This table collects calculated transverse speed of sound and bulk modulus for 18 crystals that contain cadmium, obtained with Stillinger-Weber in LAMMPS.

<table>
<tr><th>crystal</th><th>transverse speed of sound (km/s)</th><th>bulk modulus (GPa)</th></tr>
<tr><td>Zn2CdHg2S5 (Imm2)</td><td>2.187</td><td>72.83</td></tr>
<tr><td>Zn2Cd3Hg3Se8 (Cmm2)</td><td>1.976</td><td>56.47</td></tr>
<tr><td>Cd3HgTe3S (Ima2)</td><td>1.839</td><td>46.65</td></tr>
<tr><td>CdZnS2 (I-42d)</td><td>2.743</td><td>71.76</td></tr>
<tr><td>Zn2CdHg5Se4S4 (Amm2)</td><td>1.920</td><td>64.36</td></tr>
<tr><td>Zn3CdSeS3 (Cm)</td><td>2.794</td><td>79.44</td></tr>
<tr><td>Zn3CdTe3S (Pmm2)</td><td>2.162</td><td>65.94</td></tr>
<tr><td>CdTe (P3_121)</td><td>0.987</td><td>25.24</td></tr>
<tr><td>Zn2Cd3Te5 (R3m)</td><td>1.869</td><td>47.46</td></tr>
<tr><td>ZnCd4Hg3Te8 (C2)</td><td>1.638</td><td>43.96</td></tr>
<tr><td>Zn3CdTeSe3 (R3m)</td><td>2.361</td><td>65.19</td></tr>
<tr><td>Cd4TeSeS2 (Amm2)</td><td>2.406</td><td>54.07</td></tr>
<tr><td>ZnCd2Te3 (Pm)</td><td>1.871</td><td>46.22</td></tr>
<tr><td>Cd4TeS3 (P-43m)</td><td>2.548</td><td>55.77</td></tr>
<tr><td>ZnCd2Te3 (Cm)</td><td>1.880</td><td>46.44</td></tr>
<tr><td>ZnCd6Hg3Te8Se2 (C2)</td><td>1.737</td><td>45.51</td></tr>
<tr><td>Cd6TeSe5 (P3m1)</td><td>2.206</td><td>50.65</td></tr>
<tr><td>Cd4Te2SeS (P-42m)</td><td>2.120</td><td>48.29</td></tr>
</table>

Most crystals with a higher transverse speed of sound also show a higher bulk modulus. Cd4TeSeS2 and Zn3CdTe3S are one exception to this tendency: Cd4TeSeS2 has the higher transverse speed of sound (2.406 km/s against 2.162 km/s), yet its bulk modulus is lower (54.07 GPa against 65.94 GPa). Another exception concerns Cd4TeS3 and Zn2CdHg2S5. The transverse speed of sound of Cd4TeS3 is higher (2.548 km/s against 2.187 km/s), but its bulk modulus is lower (55.77 GPa against 72.83 GPa for Zn2CdHg2S5). The 9 crystals that contain sulfur have a mean transverse speed of sound of 2.302 km/s. The others have a mean transverse speed of sound of 1.836 km/s. The transverse speed of sound is almost equal for Zn2CdHg2S5 and Cd6TeSe5, at 2.187 km/s and 2.206 km/s. Their bulk moduli differ clearly, at 72.83 GPa and 50.65 GPa. The transverse speed of sound ranges from 0.987 km/s for CdTe to 2.794 km/s for Zn3CdSeS3.